Listed are 6 point defects in crystals that contain oxygen with their outward shift of the neighbours and defect formation energy, as calculated by PBEsol in VASP.

```
crystal	crystal structure	defect	mean outward shift of neighbours (Å)	defect formation energy (eV)
Zr3GeO8	I-42m	Zr vacancy (4-fold site), cell of 23 atoms	0.06	16.789
Mg2TiGeO6	R3	Ti vacancy, cell of 39 atoms	0.22	15.122
Li3Al2GaO6	C2/m	Li-on-Al antisite, cell of 36 atoms	0.11	6.911
Mg4ZrTiO8	C2/m	O vacancy (next to 3 Mg and 1 Ti), cell of 27 atoms	0.01	6.343
ZnCdO2	P3m1	Cd vacancy, cell of 35 atoms	0.04	4.649
Ir3RuO8	Immm	O vacancy (site 1 of 3), cell of 23 atoms	-0.11	3.688
```

Values of the outward shift of the neighbours range from −0.11 Å for the O vacancy in Ir3RuO8 to 0.22 Å for the Ti vacancy in Mg2TiGeO6. On the whole, the defect formation energy is higher where the outward shift of the neighbours is larger, although the tendency is not strict. The tendency does not hold for the Ti vacancy in Mg2TiGeO6 compared with the Zr vacancy in Zr3GeO8. With outward shift of the neighbours values of 0.22 Å and 0.06 Å, their defect formation energies are 15.122 eV and 16.789 eV, so the defect formation energy of the Ti vacancy in Mg2TiGeO6 is lower. All defects are taken as neutral. Their energies refer to exchange of atoms with the pure elements.